**Crystals that contain strontium, minimum optical phonon frequency, maximum zone-centre phonon frequency without LO shift and density**

Calculated values, PET-MAD-S 1.6 in UPET 0.3.1: minimum optical phonon frequency, maximum zone-centre phonon frequency without LO shift and density for 12 crystals that contain strontium, one row per crystal.

```
crystal            structure  min. optical phonon at Γ (cm⁻¹)  max. phonon at Γ, no LO shift (cm⁻¹)  density (g/cm³)
Sr2AuP                  Cmcm                            −28.1                                 268.2            5.395
SrZrO3      cubic perovskite                            −72.1                                 556.8            5.295
SrSn2PbSe6              Imm2                            −60.1                                 199.2            5.904
SrIn2P2             P6_3/mmc                             34.8                                 283.0            4.766
SrCaF4                  R-3m                            109.2                                 320.9            3.793
SrAlGeH                 P3m1                            123.3                                1276.7            4.028
Sr2LiInSb2            Pmn2_1                             32.9                                 307.6            4.837
SrLiAlF6                P312                             93.2                                 584.0            3.419
SrRu2O6                P-31m                            113.8                                 648.6            5.233
SrHfMoO6               F-43m                            −81.5                                 935.7            6.090
Sr4VAlO8                C2/m                           −233.5                                 714.7            5.135
SrCdSn2                 Amm2                             16.6                                 171.5            5.898
```

The minimum optical phonon frequency runs from −233.5 cm⁻¹ for Sr4VAlO8 up to 123.3 cm⁻¹ for SrAlGeH. On the whole the density falls as the minimum optical phonon frequency rises, with some exceptions. Compare SrCdSn2 and Sr4VAlO8. The minimum optical phonon frequency of SrCdSn2 is higher (16.6 cm⁻¹ against −233.5 cm⁻¹), and still its density is higher (5.898 g/cm³ against 5.135 g/cm³). There is one more case of this kind. Although the minimum optical phonon frequency of SrRu2O6 (113.8 cm⁻¹) is higher than that of SrIn2P2 (34.8 cm⁻¹), the density of SrRu2O6 is higher, 5.233 g/cm³ compared with 4.766 g/cm³ for SrIn2P2. Averaged over the 4 crystals that contain oxygen, the minimum optical phonon frequency is −68.3 cm⁻¹. For the rest it is 40.2 cm⁻¹.

Negative values in this phonon table are imaginary frequencies. If a structure has one, I take it that the structure is not stable as it stands here. Some of these crystals exist only on paper, and nothing in these calculations tells me whether they can be made.